Elastic constant C11 and shear modulus of crystals that contain arsenic

We calculated the elastic constant C11 and shear modulus of 16 crystals that contain arsenic with LDA in VASP. The results are collected in the table below. The mean atomic mass in the table is not a result of the calculations. It follows directly from the chemical formula.

\begin{tabular}{lrrrr}
\hline
crystal & structure & C11 (GPa) & mean atomic mass (u) & shear modulus (GPa) \\
\hline
In4Sb2AsP & I-4 & 77.5 & 101.1 & 25 \\
Al4Sb2AsP & I-4 & 100.9 & 57.2 & 36 \\
Ga4Sb2AsP & I-4 & 106.5 & 78.5 & 41 \\
In2AsP & P3m1 & 108.8 & 83.9 & 30 \\
Al2SbAs & P3m1 & 111.1 & 62.7 & 33 \\
AlAs & zinc blende & 111.8 & 51.0 & 41 \\
Al2SbAs & R3m & 114.0 & 62.7 & 34 \\
TiAsCl & P3m1 & 114.4 & 52.7 & 26 \\
AlGaSbAs & R3m & 120.5 & 73.3 & 36 \\
Ga2InAs2P & P3m1 & 127.4 & 72.5 & 39 \\
Al2In3AsP4 & R3m & 130.3 & 59.7 & 36 \\
Al5SbAs3P & R3m & 131.1 & 51.2 & 39 \\
Al3Ga2As5 & R3m & 140.0 & 59.5 & 43 \\
CaBe2As2 & P-3m1 & 172.8 & 41.6 & 52 \\
MgBe2As2 & P-3m1 & 180.8 & 38.4 & 50 \\
ScAs & rock salt & 228.3 & 59.9 & 60 \\
\hline
\end{tabular}

Of all crystals in the table, ScAs has the highest shear modulus and In4Sb2AsP the lowest. Crystals with a higher shear modulus mostly have a higher elastic constant C11 as well. This is a tendency, not a strict rule.

The tendency does not hold for Al4Sb2AsP and TiAsCl. For Al4Sb2AsP, the shear modulus is 36 GPa and the elastic constant C11 is 100.9 GPa. For TiAsCl, they are 26 GPa and 114.4 GPa. So Al4Sb2AsP has the higher shear modulus but the lower elastic constant C11. Likewise, Ga4Sb2AsP does not follow the tendency when set against AlGaSbAs. With 41 GPa, Ga4Sb2AsP has the higher shear modulus, while AlGaSbAs has 36 GPa. The elastic constant C11 of Ga4Sb2AsP, however, is lower: 106.5 GPa, where AlGaSbAs has 120.5 GPa. The 4 crystals that contain indium have a mean shear modulus of 32 GPa. The mean for the other crystals is 41 GPa.